### Films that contain zinc: ionisation energy, electron affinity and band gap

Below are the ionisation energy, electron affinity and band gap of 15 films that contain zinc. They were calculated, not measured. The method was PBE+D3, and the program was CP2K. Before these calculations, all structures were relaxed with PBEsol.

```
crystal             crystal structure                     film  ionisation energy (eV)  electron affinity (eV)  band gap (eV)
CaMg3Zn2O6(10-10)                   –  10 Å, Ca at the surface                    2.89                    2.33            0.6
Mg5Zn2O7(001)                    C2/m                   13.2 Å                    4.37                    2.41            2.0
Mg2ZnS3(11-20)                  P-3m1                    5.4 Å                    4.59                    4.37            0.2
MgZnO2(110)                    P4/mmm                   10.6 Å                    4.62                    3.31            1.3
ZnHg2Te2S(010)                   Imm2                    6.6 Å                    4.63                    4.03            0.6
Mg2ZnO3(11-20)                  P-3m1                    6.0 Å                    4.71                    3.47            1.2
Mg2Zn2Se3O(11-20)                   –    8 Å, O at the surface                    5.42                    3.75            1.7
Zn2Cd2TeSe3(010)                   Cm                    6.3 Å                    5.59                    3.73            1.9
Zn3Cd2Te2S3(11-20)                R3m                    4.1 Å                    5.76                    3.20            2.6
MgZn3O4(010)                       Cm                    4.9 Å                    5.79                    3.87            1.9
Mg2Zn2TeSe3(11-20)                  –   8 Å, Te at the surface                    5.81                    3.60            2.2
MgZnSe2(11-20)                      –   8 Å, Se at the surface                    6.00                    3.71            2.3
ZnS(11-20)                        R3m                    7.6 Å                    6.01                    3.26            2.8
Zn2SeS(11-20)                    P3m1                    5.8 Å                    6.03                    3.44            2.6
MgZn5O6(10-10)                   P31m                   14.6 Å                    6.29                    4.87            1.4
```

The ionisation energy and the band gap tend to rise together. This holds for most, though not necessarily all, entries. An exception appears with MgZn5O6(10-10) and Zn3Cd2Te2S3(11-20). With 6.29 eV, MgZn5O6(10-10) has the higher ionisation energy, while Zn3Cd2Te2S3(11-20) has 5.76 eV. The band gap of MgZn5O6(10-10), 1.4 eV, is smaller than the 2.6 eV of Zn3Cd2Te2S3(11-20).

Mg2ZnS3(11-20) and MgZnO2(110) have nearly the same ionisation energy, 4.59 eV and 4.62 eV. Their band gaps differ clearly, 0.2 eV against 1.3 eV. No crystal in the table exceeds the band gap of ZnS(11-20), which is 2.8 eV. None falls below that of Mg2ZnS3(11-20), which is 0.2 eV.